Crystals that contain beryllium: band gap, density and formation energy

Using VASP 6.6.1 and PBE, the band gap, density and formation energy were calculated for 11 crystals that contain beryllium. The results are tabulated below.

```
crystal        structure  band gap (eV)  density (g/cm³)  formation energy (eV/atom)
BeO          zinc blende          6.844              3.0                      -2.755
LaBe2N2Cl          P-6m2          1.483              4.7                      -0.785
BeCd3Se2S2          P3m1          1.003              4.8                      -0.593
BeCd2TeSe2          P3m1          0.919              5.3                      -0.528
BeH2              P3_121          5.818              0.8                      -0.031
Be4InAu3              R3          0.000             11.2                       0.020
BeHgS2            P4/mmm          0.000              6.3                       0.096
ZnBe2Al2Cu            Pm          0.000              4.1                       0.144
Be3BiP              Pmm2          0.000              5.4                       0.209
TiBeCdPb2         P4/nmm          0.000              7.9                       0.360
Be2Sn       antifluorite          0.000              4.6                       0.550
```

The formation energy is highest for Be2Sn and lowest for BeO, with values of 0.550 eV/atom and -2.755 eV/atom respectively. The formation energies and band gaps broadly run against each other: where the formation energy is higher, the band gap is mostly smaller. BeH2 and BeCd3Se2S2 run counter to this tendency. BeH2 has the higher formation energy of the two, -0.031 eV/atom against -0.593 eV/atom, but a larger band gap, 5.818 eV against 1.003 eV.